## Point defects in crystals that contain germanium and their maximum shift of a host atom, defect formation energy and outward shift of the neighbours

In this section we compare 13 point defects in crystals that contain germanium. With PET-OMAD-S in UPET, we calculate their maximum shift of a host atom, defect formation energy and outward shift of the neighbours, which the table lists.

| crystal | crystal structure | defect | max. shift of a host atom (Å) | defect formation energy (eV) | mean outward shift of neighbours (Å) |
|---|---|---|---|---|---|
| Si7Ge | P-43m | Ge vacancy, cell of 31 atoms | 0.401 | 3.4 | -0.401 |
| Si3Ge5 | P3m1 | Ge vacancy (site 4 of 5), cell of 31 atoms | 0.400 | 2.4 | -0.339 |
| SiGe7 | Pmm2 | Si vacancy, +3% biaxial strain in the (100) plane, cell of 31 atoms | 0.366 | 2.5 | -0.318 |
| Si5Ge2SnC4 | Cm | Ge vacancy (next to 4 Si), cell of 23 atoms | 0.698 | 0.5 | -0.273 |
| ZrPtGe2 | Pmn2_1 | Pt vacancy, cell of 31 atoms | 0.244 | 1.7 | -0.136 |
| LaCu2Ge2 | I4/mmm | Ge vacancy, cell of 24 atoms | 0.152 | 1.7 | -0.111 |
| Pd4SiGe | P-6 | Ge vacancy (9-fold site), cell of 35 atoms | 0.151 | 2.0 | -0.094 |
| W3Si4Ge2 | Fmm2 | W vacancy (next to 4 Ge and 6 Si), cell of 26 atoms | 0.128 | 2.7 | -0.019 |
| GeTe | R3m | Ge vacancy, −1.5% biaxial strain in the (0001) plane, cell of 31 atoms | 0.148 | 0.4 | -0.008 |
| AlGeAsSe | P4/mmm | As-on-Ge antisite, cell of 32 atoms | 0.015 | 0.5 | -0.007 |
| Ru4Si3Ge | R3 | Ge-on-Si antisite, cell of 32 atoms | 0.060 | 0.8 | 0.021 |
| SiGe | Iba2 | Ge-on-Si antisite, cell of 32 atoms | 0.079 | -0.3 | 0.053 |
| GeSn2C | R3m | Sn-on-Ge antisite, cell of 28 atoms | 0.127 | 0.6 | 0.126 |

Crystals with a larger outward shift of the neighbours tend to have a lower defect formation energy. The W vacancy in W3Si4Ge2 does not follow this trend. Its outward shift of the neighbours is larger than that of the Ge vacancy in Si5Ge2SnC4 (-0.019 Å against -0.273 Å), but its defect formation energy is higher (2.7 eV against 0.5 eV). Of all the crystals here, the Ge vacancy in Si7Ge shows the highest defect formation energy, at 3.4 eV, while the Ge-on-Si antisite in SiGe shows the lowest defect formation energy, at -0.3 eV. I treat the defects as neutral and give their energies for atoms exchanged with the pure elements.